# Computed densities for crystals that contain cadmium

This table brings together 6 crystals that contain cadmium and their densities. The numbers come from r2SCAN+D3(BJ) calculations run in the unnamed code. The mean atomic mass is fixed by the formula, so it is not a calculated result like the rest.

```
crystal           density (g/cm³)  mean atomic mass (u)
Zn3CdS4 (P-43m)               4.4                  54.6
Zn3CdSe4 (P-43m)              5.5                  78.1
NaCdSb (Pnma)                 5.4                  85.7
ZnCd3Se4 (P-43m)              5.6                  89.8
Cd4Te2SeS (P3m1)              5.6                 102.0
Zn3CdTe4 (P-43m)              5.7                 102.4
```

Of all the crystals in the table, Zn3CdTe4 has the highest density at 5.7 g/cm³, while Zn3CdS4 has the lowest density at 4.4 g/cm³. The mean atomic mass and the density mostly go up together in this table: a higher mean atomic mass usually comes with a higher density.

Not all crystals follow this pattern. The mean atomic mass is higher for NaCdSb (85.7 u) than for Zn3CdSe4 (78.1 u), whereas the density of NaCdSb (5.4 g/cm³) is lower than that of Zn3CdSe4 (5.5 g/cm³). Zn3CdS4 4.4 g/cm³, Zn3CdSe4 5.5 g/cm³, Zn3CdTe4 5.7 g/cm³: along this series, where one element moves down its group, the density rises at every step.